### Calculated minimum optical phonon frequency and Debye temperature for crystals that contain indium

Below are the minimum optical phonon frequency and Debye temperature of 9 crystals that contain indium. Each value was computed with PET-OMAD-S in UPET 0.3.1.

```
crystal,structure,min. optical phonon at Γ (cm⁻¹),elastic Debye temperature (K)
AlInTe3,R-3,39.5,156.6
Hf4InAg,C2/m,35.5,187.4
AlIn3Sb4,P-4m2,39.5,205.5
In3CuSb2S2,P-4m2,29.2,209.1
In4BiP3,P-43m,42.7,222.7
AlIn4As5,R3m,31.2,245.9
Ga2In4As3P3,P3m1,30.0,274.2
Ga2In3As3P2,R3m,33.6,276.6
GaInS3,Cm,39.6,281.5
```

Of the crystals listed, In4BiP3 has the highest minimum optical phonon frequency, 42.7 cm⁻¹, and In3CuSb2S2 has the lowest, 29.2 cm⁻¹. Here the Debye temperature and the minimum optical phonon frequency do not vary together in any recognizable way. Similar Debye temperatures do not imply similar minimum optical phonon frequencies. AlIn3Sb4 has a Debye temperature of 205.5 K and In3CuSb2S2 one of 209.1 K, yet their minimum optical phonon frequencies are 39.5 cm⁻¹ and 29.2 cm⁻¹.